For 11 point defects in crystals that contain zirconium I calculated the density of states near the Fermi level, defect formation energy, outward shift of the neighbours and maximum shift of a host atom with PBEsol in Quantum ESPRESSO 7.5. The results are in the table that follows.

```json
[
  {"crystal": "Zr3TiN4", "crystal structure": "Pm-3m", "defect": "Ti-on-Zr antisite, cell of 32 atoms", "DOS within 0.4 eV of the Fermi level (states/eV per atom)": 0.38, "defect formation energy (eV)": 0.3, "mean outward shift of neighbours (Å)": 0.0, "max. shift of a host atom (Å)": 0.06},
  {"crystal": "ZrNbC2", "crystal structure": "R-3m", "defect": "Nb-on-Zr antisite, cell of 28 atoms", "DOS within 0.4 eV of the Fermi level (states/eV per atom)": 0.32, "defect formation energy (eV)": 0.8, "mean outward shift of neighbours (Å)": 0.0, "max. shift of a host atom (Å)": 0.04},
  {"crystal": "Zr6CN5", "crystal structure": "P2/m", "defect": "Zr vacancy (site 1 of 4), cell of 23 atoms", "DOS within 0.4 eV of the Fermi level (states/eV per atom)": 0.24, "defect formation energy (eV)": 3.8, "mean outward shift of neighbours (Å)": 0.1, "max. shift of a host atom (Å)": 0.10},
  {"crystal": "Zr", "crystal structure": "hcp", "defect": "Zr vacancy, cell of 35 atoms", "DOS within 0.4 eV of the Fermi level (states/eV per atom)": 1.11, "defect formation energy (eV)": 2.1, "mean outward shift of neighbours (Å)": 0.0, "max. shift of a host atom (Å)": 0.04},
  {"crystal": "Zr5CN4", "crystal structure": "R-3m", "defect": "N vacancy (site 2 of 2), cell of 29 atoms", "DOS within 0.4 eV of the Fermi level (states/eV per atom)": 0.31, "defect formation energy (eV)": 3.4, "mean outward shift of neighbours (Å)": 0.1, "max. shift of a host atom (Å)": 0.09},
  {"crystal": "ZrZn", "crystal structure": "CsCl type", "defect": "Zr vacancy, cell of 31 atoms", "DOS within 0.4 eV of the Fermi level (states/eV per atom)": 0.63, "defect formation energy (eV)": 2.4, "mean outward shift of neighbours (Å)": -0.1, "max. shift of a host atom (Å)": 0.13},
  {"crystal": "ZrNbW2N4", "crystal structure": "Pmm2", "defect": "N vacancy (next to 2 Nb, 3 W and 1 Zr), cell of 31 atoms", "DOS within 0.4 eV of the Fermi level (states/eV per atom)": 0.30, "defect formation energy (eV)": 1.8, "mean outward shift of neighbours (Å)": 0.0, "max. shift of a host atom (Å)": 0.08},
  {"crystal": "Zr3Hg", "crystal structure": "Pm-3n", "defect": "Zr-on-Hg antisite, cell of 32 atoms", "DOS within 0.4 eV of the Fermi level (states/eV per atom)": 0.98, "defect formation energy (eV)": 2.0, "mean outward shift of neighbours (Å)": 0.0, "max. shift of a host atom (Å)": 0.04},
  {"crystal": "ZrTa3C4", "crystal structure": "Pm-3m", "defect": "Ta vacancy, cell of 31 atoms", "DOS within 0.4 eV of the Fermi level (states/eV per atom)": 0.26, "defect formation energy (eV)": 5.2, "mean outward shift of neighbours (Å)": 0.1, "max. shift of a host atom (Å)": 0.09},
  {"crystal": "Zr3HfC3N", "crystal structure": "R3m", "defect": "C vacancy (site 2 of 3), cell of 31 atoms", "DOS within 0.4 eV of the Fermi level (states/eV per atom)": 0.23, "defect formation energy (eV)": 1.5, "mean outward shift of neighbours (Å)": 0.1, "max. shift of a host atom (Å)": 0.07},
  {"crystal": "ZrHfCN", "crystal structure": "P3m1", "defect": "Zr vacancy, cell of 35 atoms", "DOS within 0.4 eV of the Fermi level (states/eV per atom)": 0.31, "defect formation energy (eV)": 6.6, "mean outward shift of neighbours (Å)": 0.1, "max. shift of a host atom (Å)": 0.14}
]
```

I find the highest defect formation energy for the Zr vacancy in ZrHfCN, 6.6 eV, and the lowest defect formation energy for the Ti-on-Zr antisite in Zr3TiN4, 0.3 eV. Crystals with a larger maximum shift of a host atom tend to have a higher defect formation energy as well, though not in every case. One exception is the C vacancy in Zr3HfC3N: its maximum shift of a host atom is larger than that of the Zr vacancy in Zr (0.07 Å against 0.04 Å), yet its defect formation energy is lower (1.5 eV against 2.1 eV). The 6 crystals that contain carbon have a mean defect formation energy of 3.5 eV. For the others the mean is 1.7 eV.

For the defects, which are neutral, the energies assume exchange of atoms with the pure elements.